Calculated band gap and effective electron mass for crystals of space group P4/mmm

Take 7 crystals of space group P4/mmm. Their band gap and effective electron mass were worked out with MS2 in VASP 6.6.1, and that is what the table shows. The crystal structures were relaxed beforehand with PBEsol, and these calculations start from those structures. The mean atomic mass is just the formula worked out, not something the calculations produce.

| crystal | band gap (eV) | electron mass (mₑ) | mean atomic mass (u) |
|---|---|---|---|
| BaSrHf2O6 | 3.9 | 0.46 | 67.79 |
| BaSrZr2O6 | 3.6 | 0.50 | 50.34 |
| BaHf2PbO6 | 3.6 | 0.80 | 79.75 |
| Sr2TiPbO6 | 1.5 | 0.31 | 52.63 |
| Ba2HfTiO6 | 2.7 | 0.64 | 59.70 |
| BaCaHf2O6 | 3.9 | 0.47 | 63.04 |
| Mg2HfTiO6 | 1.3 | 0.28 | 37.10 |

The 3 crystals that contain titanium have a mean band gap of 1.8 eV, while the others average 3.8 eV. Looking across the table, a higher mean atomic mass tends to come with a larger band gap. An exception is BaHf2PbO6: its mean atomic mass is higher than that of BaCaHf2O6 (79.75 u against 63.04 u), yet its band gap is smaller (3.6 eV against 3.9 eV).